The table below lists the Debye temperature and Poisson's ratio of 13 crystals that contain titanium, which we calculate with rigid-ion Morse in LAMMPS 22 Jul 2025. The mean atomic mass needs no calculation, since the formula fixes it.

```
crystal                    elastic Debye temperature (K)  mean atomic mass (u)  Poisson's ratio
TiSnO4 (Cmmm)                                     691.44                    38            0.264
TiSiGe2O8 (Cmmm)                                  850.85                    29            0.264
Ti2SiGeO8 (Imm2)                                  846.34                    27            0.270
BaTiO3 (cubic perovskite)                         539.68                    47            0.272
TiSiO4 (P-42_1m)                                  907.46                    23            0.274
Ba2ZrTiO6 (Fm-3m)                                 527.13                    51            0.276
CaMgTi2O6 (Imm2)                                  742.43                    26            0.279
MgZrTiO5 (Cmc2_1)                                 616.10                    30            0.300
Zr2TiSiO8 (C2/m)                                  747.35                    32            0.302
ZrTiAl4O10 (Amm2)                                 682.43                    25            0.324
TiSiO4 (I-4)                                      520.25                    23            0.357
TiSiO4 (F-43m)                                    519.75                    23            0.357
TiO2 (P3_221)                                     350.66                    27            0.406
```

Most crystals that have a higher Debye temperature show a lower Poisson's ratio. The tendency does not hold for Zr2TiSiO8 and BaTiO3. With 747.35 K against 539.68 K, Zr2TiSiO8 has the higher Debye temperature, yet its Poisson's ratio (0.302) is higher than that of BaTiO3 (0.272).